The following table gives volume per atom, minimum direct gap and density for 10 crystals that contain bismuth. These are calculated values, obtained with the unnamed code at the PBE level.

```
crystal      structure  volume per atom (Å³)  minimum direct gap (eV)  density (g/cm³)
LaSc2BiO6          R32                13.475                    1.891              6.6
BiHS            P4/nmm                17.175                    1.414              7.8
TaBi2PO8            Cm                12.601                    3.163              8.3
KTi2BiO6        P4/mmm                12.126                    2.191              6.0
ScAl2BiO6           R3                10.730                    3.091              6.3
Y2Ni2BiSb          R3m                22.131                    0.964              7.8
ScBiO3            R-3c                13.420                    2.089              7.5
Ba3BiP           P-6m2                49.813                    0.522              4.3
LiBiTe2           R-3m                30.002                    1.093              6.5
Cs4TaBiCl12       R-3m                37.415                    1.211              3.3
```

The minimum direct gap ranges from 0.522 eV for Ba3BiP to 3.163 eV for TaBi2PO8. There is a general tendency for the volume per atom to be smaller where the minimum direct gap is larger. This does not hold for every pair. Cs4TaBiCl12 has the larger minimum direct gap (1.211 eV against 0.964 eV for Y2Ni2BiSb), yet its volume per atom is larger: 37.415 Å³ against 22.131 Å³. For the 5 entries that contain oxygen, the mean minimum direct gap is 2.485 eV. The remaining entries have a mean of 1.041 eV.